**Calculated effective electron mass and mean nearest-neighbour distance of crystals of space group Cm**

Below you will find 7 crystals of space group Cm, together with their effective electron mass and mean nearest-neighbour distance. These numbers were calculated using the unnamed plane-wave code and PBE.

```
crystal	electron mass (mₑ)	mean nearest-neighbour distance (Å)
Ba4Cu2Se3O3	0.609	2.352
Al2B3P2N3	0.457	1.719
Y4AlGaN6	0.293	2.073
Al2Ga3In3N8	0.117	1.978
Zn4Cd2TeSe2S3	0.096	2.457
MgCd4Te4S	0.092	2.731
MgZnCd4Te6	0.077	2.794
```

Of the crystals in the table, MgZnCd4Te6 has the largest mean nearest-neighbour distance, at 2.794 Å, and Al2B3P2N3 has the smallest, at 1.719 Å. As a rule, crystals with a larger mean nearest-neighbour distance have a smaller effective electron mass, though there are exceptions. Compared with Al2Ga3In3N8, Ba4Cu2Se3O3 has the larger mean nearest-neighbour distance (2.352 Å against 1.978 Å), yet its effective electron mass of 0.609 mₑ is larger than the 0.117 mₑ of Al2Ga3In3N8.